For 6 crystals of two elements, we calculate the effective hole mass, band gap and mean nearest-neighbour distance with r2SCAN+rVV10, running the calculations in VASP, and collect the results in the table below. The formula alone fixes the mean atomic mass, so this column is not a computed result.

| crystal | structure | hole mass (mₑ) | band gap (eV) | mean atomic mass (u) | mean nearest-neighbour distance (Å) |
|---|---|---|---|---|---|
| CsF | rock salt | 1.84 | 6.1 | 76.0 | 2.9769 |
| MgTe | zinc blende | 0.45 | 3.1 | 76.0 | 2.7881 |
| Cs2S3 | Cmc2_1 | 3.19 | 1.7 | 72.4 | 2.6221 |
| PtS2 | P6_3mc | 1.95 | 1.1 | 86.4 | 2.3884 |
| B2S3 | P3_121 | 2.26 | 2.4 | 23.6 | 1.8030 |
| GeH | P-3m1 | 0.13 | 1.3 | 36.8 | 1.5354 |

No crystal here has an effective hole mass above that of Cs2S3, 3.19 mₑ, and none falls below that of GeH, 0.13 mₑ. Knowing the effective hole mass of a crystal here tells us little about its mean atomic mass. On average, the effective hole mass comes to 2.47 mₑ for the 3 crystals that contain sulfur and to 0.81 mₑ for the rest.